### Calculated defect formation energy, outward shift of the neighbours and maximum shift of a host atom of point defects in crystals that contain arsenic

Using VASP 6.6.1 with PBEsol, I obtained defect formation energy, outward shift of the neighbours and maximum shift of a host atom for 7 point defects in crystals that contain arsenic. These are listed in the table.

| crystal | crystal structure | defect | defect formation energy (eV) | mean outward shift of neighbours (Å) | max. shift of a host atom (Å) |
|---|---|---|---|---|---|
| SrPd2AsP | I4mm | As-on-P antisite, cell of 25 atoms | 0.2 | 0.1 | 0.2 |
| Ga4As3P | P-43m | As-on-Ga antisite, cell of 32 atoms | 2.2 | 0.1 | 0.2 |
| Al3SbAs2 | Imm2 | As-on-Al antisite (next to 2 As and 2 Sb), cell of 30 atoms | 1.7 | 0.1 | 0.2 |
| Al2In4Sb3As3 | Cm | Sb vacancy (next to 4 In), cell of 23 atoms | 1.6 | -0.2 | 0.9 |
| Al3Tl3SbAs2P3 | P31m | Tl vacancy (next to 3 P and 1 Sb), cell of 35 atoms | 2.8 | -0.3 | 0.3 |
| GaInBAs3 | P3m1 | In vacancy, cell of 23 atoms | 1.3 | -0.4 | 0.5 |
| Ga3In2Sb2As3 | R3m | As vacancy (site 3 of 3), cell of 29 atoms | 1.6 | -0.5 | 1.2 |

The mean outward shift of the neighbours is -0.4 Å for the 3 crystals that contain indium and 0.0 Å for those that do not. On the whole, a larger maximum shift of a host atom goes with a smaller outward shift of the neighbours in this table. The Sb vacancy in Al2In4Sb3As3 and the Tl vacancy in Al3Tl3SbAs2P3 are an exception. The Sb vacancy in Al2In4Sb3As3 has the larger maximum shift of a host atom (0.9 Å against 0.3 Å). Yet its outward shift of the neighbours is larger, at -0.2 Å against -0.3 Å.